## Calculated mean nearest-neighbour distance and maximum zone-centre phonon frequency without LO shift for crystals of three elements

Below are mean nearest-neighbour distance and maximum zone-centre phonon frequency without LO shift for 9 crystals of three elements. They come from calculations with PBEsol, carried out in the unnamed code.

```
crystal,mean nearest-neighbour distance (Å),"max. phonon at Γ, no LO shift (cm⁻¹)"
Mg2PN3 (Cmc2_1),1.7841,984.8
HfV3N4 (P4/mmm),2.0161,671.3
MgZrF6 (R-3),1.9897,645.8
ThK2F6 (P-62m),2.3959,442.4
BaAsF (Cmcm),2.5759,244.6
Ba5SeS4 (C2/m),3.1654,210.6
InCuAg2 (P-6m2),2.7371,201.4
LaIr3Pb2 (P6/mmm),2.8226,196.3
Y2ZnPt (P4/mmm),3.0017,188.5
```

The mean nearest-neighbour distance is largest for Ba5SeS4, with 3.1654 Å, and smallest for Mg2PN3, with 1.7841 Å. Broadly, a higher maximum zone-centre phonon frequency without LO shift comes with a smaller mean nearest-neighbour distance in this table, although the pattern is not strict. The tendency does not hold for Ba5SeS4 and LaIr3Pb2. Although Ba5SeS4 has the higher maximum zone-centre phonon frequency without LO shift, 210.6 cm⁻¹ compared with 196.3 cm⁻¹, its mean nearest-neighbour distance of 3.1654 Å is larger than the 2.8226 Å of LaIr3Pb2.